# Table of Poisson's ratio, bulk modulus and shear modulus for crystals that contain arsenic

The values in this table are calculated Poisson's ratio, bulk modulus and shear modulus for 10 crystals that contain arsenic, obtained with PET-OMat-S+D3(BJ) as implemented in UPET.

```
crystal,structure,Poisson's ratio,bulk modulus (GPa),shear modulus (GPa)
Al2In5As6P,Imm2,0.290,60.0,29.21
Al2SbAs,P3m1,0.282,61.6,31.34
As2Te2Se,R-3m,0.276,44.8,23.61
AlGa2In2AsP4,Cm,0.273,72.0,38.56
As2Se3S11,P-1,0.271,22.2,12.05
AlGa4InAs6,R3,0.264,63.8,35.74
Al5Ga3Sb2As6,Cm,0.263,65.2,36.69
Al3Ga3As5P,P3m1,0.260,72.0,41.20
Ga2AsP,R3m,0.253,74.5,44.12
Co4SbAs3S4,R3,0.219,143.7,99.23
```

The bulk modulus and the shear modulus tend to rise together: a higher bulk modulus usually goes with a higher shear modulus.